The table below lists the Young's modulus, formation energy, minimum direct gap and effective hole mass of 6 crystals that contain hafnium, all calculated with PBE+D3(BJ) in the unnamed plane-wave code.

| crystal | structure | Young's modulus (GPa) | formation energy (eV/atom) | minimum direct gap (eV) | hole mass (mₑ) |
|---|---|---|---|---|---|
| ZrHfI8 | P2 | 18 | −1.249 | 1.871 | 0.63 |
| Hf3SeS5 | P3m1 | 67 | −1.632 | 1.323 | 0.30 |
| HfPtS4 | P2/m | 62 | −0.989 | 0.911 | 0.58 |
| Hf4SeS7 | P3m1 | 67 | −1.647 | 0.892 | 0.64 |
| ZrHf2S6 | C2/m | 68 | −1.688 | 0.889 | 0.65 |
| Hf3Se2S4 | C2/m | 66 | −1.569 | 0.853 | 0.27 |

- No crystal here exceeds HfPtS4 in formation energy, which reaches −0.989 eV/atom, and none falls below ZrHf2S6, at −1.688 eV/atom.
- There is a general tendency in the table for a higher formation energy to go along with a lower Young's modulus.
- Compare HfPtS4 and ZrHfI8: the formation energy is higher for HfPtS4 (−0.989 eV/atom, against −1.249 eV/atom), while the Young's modulus is higher (62 GPa, against 18 GPa).
- If we separate the 3 crystals that contain selenium from the rest, the mean formation energy comes to −1.616 eV/atom for that group and −1.309 eV/atom for the others.